This table gives calculated values of the lattice parameter a, density of states near the Fermi level and density for 7 crystals with the cubic Laves structure that contain cobalt. The calculations used PBE as implemented in VASP.

| crystal | a (Å) | DOS within 0.2 eV of the Fermi level (states/eV per atom) | density (g/cm³) |
|---|---|---|---|
| Co2Mo | 6.6194 | 1.6 | 9.8 |
| NbCo2 | 6.7182 | 1.6 | 9.2 |
| TaCo2 | 6.7199 | 1.4 | 13.1 |
| HfCo2 | 6.8666 | 1.3 | 12.2 |
| ScCo2 | 6.8903 | 1.1 | 6.6 |
| ZrCo2 | 6.8924 | 1.3 | 8.5 |
| LuCo2 | 7.0739 | 1.1 | 11.0 |

On the whole, the crystals whose lattice parameter a is larger are those whose density of states near the Fermi level is lower. The trend does not hold everywhere. Compared with ScCo2, ZrCo2 has a larger lattice parameter a (6.8924 Å against 6.8903 Å), but its density of states near the Fermi level is higher (1.3 states/eV per atom against 1.1 states/eV per atom).